Calculations with PBE in VASP give the formation energy and density of states near the Fermi level of 7 crystals of four elements. The table collects the results. The mean atomic mass in the table was not computed. It is fixed by the chemical formula.

| crystal | structure | mean atomic mass (u) | formation energy (eV/atom) | DOS within 0.2 eV of the Fermi level (states/eV per atom) |
|---|---|---|---|---|
| CdRuBiP | R3m | 113 | 0.0461 | 0.57 |
| Mn3Pt3SbP2 | P-6 | 104 | -0.2484 | 0.48 |
| BaNi2SiPb | I4mm | 98 | -0.3069 | 0.66 |
| TiRuCN | R3m | 44 | -0.4065 | 0.67 |
| MnFeMo4B4 | P4/m | 54 | -0.4694 | 0.46 |
| Ca3Al2GaSb | Imm2 | 52 | -0.4846 | 0.37 |
| Sr2FeOsO6 | P4/mmm | 52 | -1.8786 | 0.44 |

At the top of the range lies CdRuBiP, with a formation energy of 0.0461 eV/atom. At the bottom lies Sr2FeOsO6, with -1.8786 eV/atom. The formation energy and the mean atomic mass tend to rise together. Where the formation energy is higher, the mean atomic mass is mostly higher too. Not every pair follows this. TiRuCN has a formation energy of -0.4065 eV/atom, and Ca3Al2GaSb one of -0.4846 eV/atom. The mean atomic mass of TiRuCN is lower, however, at 44 u compared with 52 u.